Data on surface energy and electron affinity for films with (110) faces that contain nitrogen

Using CP2K 2026.2 at the PBEsol level, we calculated the surface energy and electron affinity of 9 films with (110) faces that contain nitrogen. The table summarizes the results.

```json
[
  {"crystal": "InAlN2(110)", "crystal structure": "P4/mmm", "film": "6.6 Å", "surface energy (J/m²)": 0.727, "electron affinity (eV)": 3.58},
  {"crystal": "NbN(110)", "crystal structure": "I4_1md", "film": "6.1 Å", "surface energy (J/m²)": 3.065, "electron affinity (eV)": 2.83},
  {"crystal": "YSc4N5(110)", "crystal structure": "C2/m", "film": "9.1 Å", "surface energy (J/m²)": 2.613, "electron affinity (eV)": 2.94},
  {"crystal": "Y2ScInN4(110)", "crystal structure": "P4mm", "film": "4.7 Å", "surface energy (J/m²)": 0.985, "electron affinity (eV)": 2.54},
  {"crystal": "GaN(110)", "crystal structure": "zinc blende", "film": "8.0 Å", "surface energy (J/m²)": 1.954, "electron affinity (eV)": 4.30},
  {"crystal": "NbNO(110)", "crystal structure": "I4_1md", "film": "9.7 Å", "surface energy (J/m²)": 1.445, "electron affinity (eV)": 4.79},
  {"crystal": "InN(110)", "crystal structure": "zinc blende", "film": "3.5 Å", "surface energy (J/m²)": 1.248, "electron affinity (eV)": 4.31},
  {"crystal": "Sc4AlN5(110)", "crystal structure": "C2/m", "film": "8.8 Å", "surface energy (J/m²)": 2.953, "electron affinity (eV)": 2.58},
  {"crystal": "BC2N(110)", "crystal structure": "P222_1", "film": "10.2 Å", "surface energy (J/m²)": 3.501, "electron affinity (eV)": 5.18}
]
```

The surface energy and the electron affinity show no clear relation in this table. The largest electron affinity belongs to BC2N(110) (5.18 eV), the smallest to Y2ScInN4(110) (2.54 eV).